**Calculated band gap, mean nearest-neighbour distance and density of crystals of space group Imm2**

Listed here are 10 crystals of space group Imm2 with their band gap, mean nearest-neighbour distance and density, calculated at the r2SCAN level using the unnamed plane-wave code.

| crystal | band gap (eV) | mean nearest-neighbour distance (Å) | density (g/cm³) |
|---|---|---|---|
| TaWC2 | 0.000 | 2.198 | 14.765 |
| Ti3WCN | 0.000 | 2.045 | 7.673 |
| Nb2AsP | 0.000 | 2.563 | 7.221 |
| Al2W2SO7 | 0.000 | 1.864 | 6.990 |
| InAsTeS2 | 0.241 | 2.455 | 4.180 |
| SiGe4 | 0.697 | 2.420 | 4.765 |
| AlIn2SbP2 | 0.704 | 2.537 | 4.554 |
| Al3SbAsP | 1.421 | 2.471 | 3.549 |
| Al2In3P5 | 1.906 | 2.426 | 3.913 |
| Zn2BeTe3 | 2.396 | 2.518 | 5.465 |

The mean band gap is 0.000 eV for the 3 crystals that contain tungsten and 1.052 eV for the others. A larger band gap usually goes with a lower density in this table. Zn2BeTe3 does not fit this tendency: its band gap is larger than that of InAsTeS2 (2.396 eV against 0.241 eV), yet its density is higher (5.465 g/cm³ against 4.180 g/cm³).